# Table of density of states near the Fermi level, degree of spin polarisation near the Fermi level, Fermi velocity and net spin moment per atom for crystals that contain molybdenum

This section reports the density of states near the Fermi level, degree of spin polarisation near the Fermi level, Fermi velocity and net spin moment per atom of 10 crystals that contain molybdenum. The values were calculated with CP2K, using PBE. All structures were relaxed beforehand with PBEsol, and these geometries were kept for the present calculations.

| crystal | DOS within 0.2 eV of the Fermi level (states/eV per atom) | degree of spin polarisation (%) | mean Fermi velocity (×10⁵ m/s) | net moment per atom (μB) |
|---|---|---|---|---|
| InFeMo (I4mm) | 0.7 | 11 | 3.1 | 0.5 |
| Co3Mo (Cu3Au type) | 0.7 | 7 | 2.6 | 0.2 |
| FeMo (Cmme) | 0.7 | 4 | 4.6 | 1.1 |
| InFeCuMo (P4mm) | 0.7 | 5 | 3.2 | 0.6 |
| VMoSi (half-Heusler) | 0.7 | 1 | 3.7 | 0.4 |
| MgFeCuMo (P4mm) | 0.7 | 32 | 3.4 | 0.6 |
| CrMoN2 (P-6m2) | 0.6 | 46 | 2.6 | 0.3 |
| CrMoN2 (P3m1) | 0.6 | 39 | 2.5 | 0.4 |
| CrMoN2 (R-3m) | 0.5 | 37 | 4.1 | 0.7 |
| CrMoC2 (R-3m) | 0.5 | 26 | 4.1 | 0.4 |

The net spin moments per atom range from 0.2 μB for Co3Mo to 1.1 μB for FeMo. A broad positive relation between net spin moment per atom and Fermi velocity is observed: a larger net spin moment per atom mostly goes with a higher Fermi velocity. This does not hold for InFeCuMo compared with CrMoC2. With a larger net spin moment per atom, 0.6 μB versus 0.4 μB, InFeCuMo nonetheless has a lower Fermi velocity, 3.2 ×10⁵ m/s versus 4.1 ×10⁵ m/s. Averaged over the 4 crystals that contain iron, the net spin moment per atom is 0.7 μB. For the remaining crystals the mean is 0.4 μB.